### Crystals that contain oxygen compared by minimum direct gaps

For 13 crystals that contain oxygen, we calculated the minimum direct gaps with MS2, using VASP 6.6.1, and collect the results here. All crystal structures used here come from an earlier relaxation with HSE06. Mean atomic mass is set by the formula alone and is not a calculated quantity.

```
crystal     structure  mean atomic mass (u)  minimum direct gap (eV)
La2MgHfO6         R-3                  57.7                     4.91
ScTaO4           P2/c                  48.3                     4.39
BaSrHf2O6        Imm2                  67.8                     4.15
BaSrZr2O6        Imm2                  50.3                     3.88
InBiO3             Cm                  74.4                     3.32
GaBiO3             Cm                  65.3                     3.15
AlBiO3             Cm                  56.8                     2.81
CaTiO3         I4/mcm                  27.2                     2.71
SrSnO3           Imma                  50.9                     2.35
SbNO       I2_12_12_1                  50.6                     2.02
Bi2SO2           Pnnm                  96.4                     1.42
W3MoO12          I4mm                  52.5                     0.50
BaSrPb2O6        Imm2                  73.5                     0.39
```

- Of all entries, La2MgHfO6 has the largest minimum direct gap, at 4.91 eV, and BaSrPb2O6 the smallest, at 0.39 eV.
- No clear link between minimum direct gap and mean atomic mass appears in these data.
- Down the group, the minimum direct gap rises at every step: AlBiO3 2.81 eV, GaBiO3 3.15 eV, InBiO3 3.32 eV.